# Computed surface energy, electron affinity and mean nearest-neighbour distance for a set of films that contain caesium

Using Quantum ESPRESSO at the PBE level, we calculated the surface energy, electron affinity and mean nearest-neighbour distance of 10 films that contain caesium. The results are tabulated below.

| crystal | crystal structure | film | surface energy (J/m²) | electron affinity (eV) | mean nearest-neighbour distance (Å) |
|---|---|---|---|---|---|
| Cs4RbF5(010) | C2/m | 6.4 Å | 0.27 | 1.05 | 2.8759 |
| CsCl(110) | rock salt | 22.5 Å | 0.18 | 1.26 | 3.4713 |
| Cs2BrCl(010) | C2/m | 10.2 Å | 0.17 | 1.42 | 3.4480 |
| CsClO4(001) | F-43m | 8.1 Å | 0.05 | 1.69 | 1.7835 |
| CsMgCl3(11-20) | P6_3/mmc | 7.4 Å | 0.13 | 2.02 | 2.6932 |
| CsGeCl3(11-20) | R3m | 3.9 Å | 0.08 | 2.35 | 2.5994 |
| CsInI2(10-10) | P-3m1 | 4.5 Å | 0.10 | 2.77 | 3.5045 |
| CsPbBr3(100) | I4/mcm | 4.2 Å | 0.17 | 3.97 | 3.0796 |
| CsKSnCl6(110) | F-43m | 14.9 Å | 0.06 | 4.66 | 2.7010 |
| Cs2SnI6(111) | Fm-3m | 20.9 Å | 0.04 | 5.31 | 3.1890 |

On the whole, the electron affinity tends to fall as the surface energy rises. For CsPbBr3(100) and CsClO4(001) the pattern is reversed: CsPbBr3(100) has the higher surface energy (0.17 J/m² vs 0.05 J/m²) but the larger electron affinity (3.97 eV vs 1.69 eV). At 5.31 eV, the electron affinity of Cs2SnI6(111) is the largest in the set. At the other end, Cs4RbF5(010) has an electron affinity of 1.05 eV.